For 10 crystals that contain zinc, the following table gives the volume per atom, density and band gap. All values were calculated with r2SCAN, using VASP.

\begin{tabular}{lrrrr}
\hline
crystal & structure & volume per atom (Å³) & density (g/cm³) & band gap (eV) \\
\hline
MgZn3F8 & Immm & 11.38 & 4.53 & 4.8 \\
ZnFe5 & Cmmm & 11.95 & 7.98 & 0.0 \\
KZnCO3F & P-6m2 & 12.45 & 3.50 & 2.1 \\
Zn2CdO3 & I-4m2 & 13.26 & 6.08 & 0.5 \\
Zn2CdWO6 & Imm2 & 15.13 & 5.74 & 1.7 \\
MgZn3 & P6\_3/mmc & 15.54 & 5.89 & 0.0 \\
ZnAlAsS & R3m & 21.25 & 3.89 & 1.8 \\
Zn4Se3S & P3m1 & 21.95 & 5.02 & 2.0 \\
ZnCd2SeS2 & I-4m2 & 24.38 & 4.92 & 1.5 \\
Zn4Cd4Te5Se3 & Pm & 29.36 & 5.61 & 1.0 \\
\hline
\end{tabular}

On the whole, the band gap is smaller where the density is higher, though the tendency is not without exceptions. Compare MgZn3F8 with KZnCO3F. The density of MgZn3F8 is 4.53 g/cm³, that of KZnCO3F 3.50 g/cm³, and yet the band gap of MgZn3F8 (4.8 eV) is larger than that of KZnCO3F (2.1 eV).